Table of lattice parameter a, maximum zone-centre phonon frequency without LO shift and minimum optical phonon frequency for crystals of the Cu3Au type

We calculated the lattice parameter a, maximum zone-centre phonon frequency without LO shift and minimum optical phonon frequency of 13 crystals of the Cu3Au type with CHGNet 0.3.0 in the chgnet package. The table collects the results. Mean atomic masses are taken from the formulas, not from the calculations.

| crystal | a (Å) | max. phonon at Γ, no LO shift (cm⁻¹) | mean atomic mass (u) | min. optical phonon at Γ (cm⁻¹) |
|---|---|---|---|---|
| Ag3Hg | 4.2412 | 83.6 | 131.05 | 37.48 |
| ZnAg3 | 4.0979 | 156.2 | 97.25 | 78.94 |
| Ag3Pt | 4.0931 | 161.3 | 129.67 | 86.36 |
| InPt3 | 4.0507 | 143.2 | 175.01 | 70.63 |
| ScPt3 | 4.0212 | 183.0 | 157.55 | 71.05 |
| GaPt3 | 3.9463 | 131.6 | 163.74 | 19.05 |
| ZnPt3 | 3.9336 | 142.1 | 162.66 | 65.18 |
| AlPt3 | 3.9249 | 194.1 | 153.06 | 41.80 |
| FePd3 | 3.8810 | 167.4 | 93.78 | 92.89 |
| Cu3Pt | 3.7299 | 182.3 | 96.43 | 89.08 |
| NiCu3 | 3.5802 | 207.0 | 62.33 | 133.42 |
| Ni3Ge | 3.5685 | 198.6 | 62.18 | 100.98 |
| Ni3Si | 3.4964 | 247.0 | 51.04 | 111.70 |

Of all entries, Ag3Hg has the largest lattice parameter a and Ni3Si the smallest lattice parameter a, with 4.2412 Å and 3.4964 Å. Where the maximum zone-centre phonon frequency without LO shift is higher, the lattice parameter a is mostly smaller. One exception is ZnAg3, whose maximum zone-centre phonon frequency without LO shift (156.2 cm⁻¹) is higher than that of GaPt3 (131.6 cm⁻¹) while its lattice parameter a (4.0979 Å) is larger than that of GaPt3 (3.9463 Å). Likewise, Ag3Pt has a higher maximum zone-centre phonon frequency without LO shift than ZnPt3 (161.3 cm⁻¹ vs. 142.1 cm⁻¹) but a larger lattice parameter a (4.0931 Å vs. 3.9336 Å). For the 3 crystals that contain nickel, the mean lattice parameter a is 3.5484 Å, compared with 3.9920 Å for the rest.